### Films that contain selenium: electron affinity and minimum direct gap

Calculated electron affinity and minimum direct gap (method AM05, code SIESTA) are tabulated for 10 films that contain selenium.

```
crystal              crystal structure                    film  electron affinity (eV)  minimum direct gap (eV)
Na4SeS(101)                     P4/mmm                  15.3 Å                     1.3                    2.396
SrMgTeSe(11-20)                    R3m                   4.3 Å                     2.2                    2.422
NaBiSeS(11-20)                     R3m                   4.1 Å                     2.5                    2.391
ZnCd2SeS2(11-20)                  P3m1                   6.2 Å                     3.6                    2.046
MgCd2HgSe4(010)                     Cm                   4.3 Å                     3.7                    2.168
Cd3TeSeS(010)                       Cm                   6.5 Å                     3.8                    1.749
CdHgTeSe(11-20)                    R3m                   6.7 Å                     3.9                    1.238
MgZnSe2(10-10)                  P6_3mc                  10.8 Å                     3.9                    1.864
Cd2SeS(100)                     Pmn2_1                   8.6 Å                     4.0                    1.745
Cd3Hg3Te2Se4(11-20)                  –  7 Å, Se at the surface                     4.5                    0.975
```

A larger electron affinity mostly goes with a smaller minimum direct gap. The trend does not hold for SrMgTeSe(11-20) compared with Na4SeS(101). With an electron affinity of 2.2 eV against 1.3 eV, SrMgTeSe(11-20) still has the larger minimum direct gap, 2.422 eV against 2.396 eV. Crystals that contain mercury, 3 in total, average 1.460 eV in minimum direct gap. The remaining crystals average 2.088 eV.